Crystals that contain oxygen: calculated band gap on the k-point mesh, net spin moment per atom and formation energy

This memo covers 10 crystals that contain oxygen. Their band gap on the k-point mesh, net spin moment per atom and formation energy come from PBE+U calculations run in VASP 6.6.1 and are given in the table that follows. Zero stands for any gap under 0.1 eV.

| crystal | gap on the k-point mesh (eV) | net moment per atom (μB) | formation energy (eV/atom) |
|---|---|---|---|
| Sr2ScVO6 (P2_1/c) | 1.60 | 0.00 | -3.23 |
| Ba2CrWO6 (I4/mmm) | 1.14 | 0.00 | -2.74 |
| CsBaCoO3 (Cmce) | 1.57 | 0.00 | -2.01 |
| CsLiCrO3 (Cmcm) | 1.14 | 0.00 | -2.03 |
| V2PdO6 (R3) | 0.71 | 0.07 | -1.74 |
| Mg3Ni2O6 (R-3c) | 1.51 | 0.18 | -1.94 |
| Li2MnN2O8 (P4bm) | 0.14 | 0.23 | -1.01 |
| Rb2Fe2Si2O7 (P-31m) | 0.21 | 0.61 | -2.25 |
| ZnCr4PdO8 (F-43m) | 0.00 | 0.71 | -1.98 |
| Mn4Bi2O9 (Pbam) | 0.00 | 1.07 | -1.81 |

The table shows an inverse tendency between band gap on the k-point mesh and net spin moment per atom. A larger band gap on the k-point mesh mostly comes with a smaller net spin moment per atom. When Mg3Ni2O6 and Ba2CrWO6 are compared, the tendency is reversed: Mg3Ni2O6 has the larger band gap on the k-point mesh, 1.51 eV against 1.14 eV, yet its net spin moment per atom is larger, 0.18 μB against 0.00 μB.

Keep in mind that these calculations say nothing about whether every crystal listed can actually be made. Some are known only on paper.